Band gap, minimum optical phonon frequency, isotopically pure lattice thermal conductivity at 300 K and mean nearest-neighbour distance of crystals that contain cadmium

Each row of the table belongs to one of 7 crystals that contain cadmium and shows its band gap, minimum optical phonon frequency, isotopically pure lattice thermal conductivity at 300 K and mean nearest-neighbour distance, as the unnamed code calculates them with PBEsol.

| crystal | band gap (eV) | min. optical phonon at Γ (cm⁻¹) | lattice thermal conductivity at 300 K, single isotopes (W/(m K)) | mean nearest-neighbour distance (Å) |
|---|---|---|---|---|
| Cd4HgTe3Se2 (R3m) | 0.000 | 18 | 1.9 | 2.71 |
| Cd3HgTe2Se2 (P3m1) | 0.000 | 20 | 1.6 | 2.70 |
| ZnCd3Te2Se2 (P3m1) | 0.228 | 27 | 4.8 | 2.64 |
| Cd5Te4Se (R3m) | 0.347 | 21 | 4.5 | 2.76 |
| ZnCd3Se4 (P3m1) | 0.564 | 28 | 4.6 | 2.56 |
| Cd3Se2S (P3m1) | 0.570 | 22 | 6.0 | 2.58 |
| Mg2Cd3Te5 (R3m) | 1.064 | 21 | 4.6 | 2.80 |

The smallest mean nearest-neighbour distance belongs to ZnCd3Se4 (2.56 Å), the largest mean nearest-neighbour distance to Mg2Cd3Te5 (2.80 Å). When we move to crystals whose mean nearest-neighbour distance is larger, the minimum optical phonon frequency mostly becomes lower. Compare Mg2Cd3Te5 with Cd4HgTe3Se2: the mean nearest-neighbour distance is 2.80 Å for Mg2Cd3Te5 and 2.71 Å for Cd4HgTe3Se2, while the minimum optical phonon frequency is 21 cm⁻¹ and 18 cm⁻¹. So the crystal with the larger mean nearest-neighbour distance here has the higher minimum optical phonon frequency.